Crystals of two elements: bulk modulus, elastic constant C11 and formation energy

The table lists the bulk modulus, elastic constant C11 and formation energy of 14 crystals of two elements, calculated with PET-MAD-S 1.6 in UPET 0.3.1.

| crystal | bulk modulus (GPa) | C11 (GPa) | formation energy (eV/atom) |
|---|---|---|---|
| CdAu (CsCl type) | 100 | 103 | -0.2034 |
| KI (CsCl type) | 15 | 38 | -1.7943 |
| Hf6Ta (I4/mmm) | 85 | 144 | 0.1062 |
| RhW (P4/mmm) | 280 | 560 | -0.1327 |
| MoB2 (P6_3/mmc) | 249 | 502 | -0.4597 |
| Ta4Al3 (P6/mmm) | 175 | 338 | -0.3127 |
| CaPd (CsCl type) | 63 | 92 | -0.6833 |
| Hf3N4 (I-43d) | 143 | 173 | -1.6951 |
| Li3Zn (Fm-3m) | 23 | 25 | -0.0862 |
| GaSb (rock salt) | 55 | 135 | 0.0634 |
| TiS2 (Fd-3m) | 52 | 85 | -1.5232 |
| SiGe7 (P3m1) | 65 | 122 | 0.0124 |
| GeSn3 (P-4m2) | 44 | 75 | 0.0338 |
| CaB6 (Pm-3m) | 139 | 380 | -0.4944 |

The formation energy ranges from -1.7943 eV/atom for KI up to 0.1062 eV/atom for Hf6Ta. These results do not tie the bulk modulus to the formation energy in any consistent way.